# Table of Poisson's ratio and Grüneisen parameter for crystals of space group Fm-3m

For each of 10 crystals of space group Fm-3m, the table gives Poisson's ratio and Grüneisen parameter. The values come from calculations with PET-OMAD-S, carried out in UPET.

```json
[
  {"crystal": "Ta3V", "Poisson's ratio": 0.44, "Grüneisen parameter at 300 K": 1.78},
  {"crystal": "KW3", "Poisson's ratio": 0.40, "Grüneisen parameter at 300 K": 2.25},
  {"crystal": "VMo3", "Poisson's ratio": 0.35, "Grüneisen parameter at 300 K": 1.45},
  {"crystal": "CrMo3", "Poisson's ratio": 0.35, "Grüneisen parameter at 300 K": 1.60},
  {"crystal": "Cs2AgSbCl6", "Poisson's ratio": 0.34, "Grüneisen parameter at 300 K": 1.81},
  {"crystal": "W3Mo", "Poisson's ratio": 0.33, "Grüneisen parameter at 300 K": 1.79},
  {"crystal": "Ba2ZnWO6", "Poisson's ratio": 0.31, "Grüneisen parameter at 300 K": 1.81},
  {"crystal": "Ba3Sr", "Poisson's ratio": 0.25, "Grüneisen parameter at 300 K": 0.32},
  {"crystal": "Li3Sb", "Poisson's ratio": 0.22, "Grüneisen parameter at 300 K": 1.63},
  {"crystal": "Mg2FeH6", "Poisson's ratio": 0.18, "Grüneisen parameter at 300 K": 2.18}
]
```

Across the table, the Grüneisen parameter ranges from 0.32 for Ba3Sr to 2.25 for KW3. Sorting the entries by Grüneisen parameter does not bring the Poisson's ratio into any clear order.